### The minimum direct gap and surface energy of films that contain carbon

For 11 films that contain carbon, the minimum direct gap and surface energy given below were calculated with PBEsol using VASP.

| crystal | crystal structure | film | minimum direct gap (eV) | surface energy (J/m²) |
|---|---|---|---|---|
| ScNbC2(10-10) | R-3m | 3.7 Å | 0.174 | 2.90 |
| Al4C3(11-20) | R-3m | 5.0 Å | 0.409 | 2.11 |
| HfSi2C3(110) | Cmc2_1 | 9.9 Å | 0.601 | 2.30 |
| CdSiTeC(11-20) | R3m | 7.8 Å | 0.764 | 0.49 |
| Ga3InC3(11-20) | P-6m2 | 3.4 Å | 0.690 | 1.19 |
| Si2GeC(11-20) | R3m | 3.4 Å | 0.729 | 0.54 |
| VGaC2(11-20) | P6_3mc | 5.0 Å | 0.486 | 2.09 |
| TiSi3C4(11-20) | P3m1 | 7.8 Å | 0.763 | 2.46 |
| PbCO3(010) | Pnma | 10.3 Å | 3.412 | 0.38 |
| Li2CO3(001) | C2/c | 8.4 Å | 5.198 | 0.20 |
| Si3Ge2C(11-20) | P3m1 | 3.6 Å | 0.696 | 0.61 |

Among the crystals listed, Li2CO3(001) has the largest minimum direct gap, at 5.198 eV, and ScNbC2(10-10) the smallest minimum direct gap, at 0.174 eV. Crystals with a higher surface energy generally have a smaller minimum direct gap. One departure from the trend concerns TiSi3C4(11-20) and Ga3InC3(11-20). The surface energy is 2.46 J/m² for TiSi3C4(11-20) and 1.19 J/m² for Ga3InC3(11-20), while the minimum direct gap is 0.763 eV and 0.690 eV respectively, so the minimum direct gap of TiSi3C4(11-20) is larger.